**On the mean nearest-neighbour distance and density of crystals that contain silicon**

For 11 crystals that contain silicon, mean nearest-neighbour distance and density were calculated with CHGNet 0.3.0 in the chgnet package and are tabulated below. The mean atomic mass is not a calculated result but follows from the formula.

| crystal | mean atomic mass (u) | mean nearest-neighbour distance (Å) | density (g/cm³) |
|---|---|---|---|
| SiO2 (P4_32_12) | 20.03 | 1.62 | 2.146 |
| SiGeO4 (C2) | 27.45 | 1.67 | 2.697 |
| SiC (P6_3mc) | 20.05 | 1.89 | 3.171 |
| ZrHf2SiO8 (P2) | 50.36 | 1.92 | 7.412 |
| SiO2 (fluorite) | 20.03 | 2.02 | 3.950 |
| Si3Ge (R3m) | 39.22 | 2.38 | 3.073 |
| NiPdSiGe (Pmn2_1) | 66.46 | 2.39 | 7.667 |
| Si3Sn (P3m1) | 50.74 | 2.43 | 3.538 |
| SiGe7 (P-43m) | 67.06 | 2.46 | 4.753 |
| LaPtSi3 (I4mm) | 83.65 | 2.60 | 7.508 |
| SiSn (P6_3mc) | 73.40 | 2.62 | 4.388 |

NiPdSiGe shows the highest density here (7.667 g/cm³), while SiO2 (P4_32_12) shows the lowest (2.146 g/cm³). Where the mean atomic mass is higher, the density is usually higher too. An exception: Si3Ge has the higher mean atomic mass (39.22 u against 20.03 u for SiO2 (fluorite)) but a lower density (3.073 g/cm³ against 3.950 g/cm³). Si3Ge has the heavier atoms, yet it is less dense than SiO2 (fluorite). This is because each atom takes up more room (21.192 Å³ against 8.419 Å³). Compared with ZrHf2SiO8, SiSn too has a higher mean atomic mass (73.40 u to 50.36 u) and yet a lower density (4.388 g/cm³ to 7.412 g/cm³). The volume per atom explains why SiSn is less dense than ZrHf2SiO8 despite its heavier atoms: 27.777 Å³ for SiSn against 11.282 Å³ for ZrHf2SiO8. ZrHf2SiO8 and Si3Sn have nearly the same mean atomic mass (50.36 u, 50.74 u) but clearly different densities (7.412 g/cm³, 3.538 g/cm³).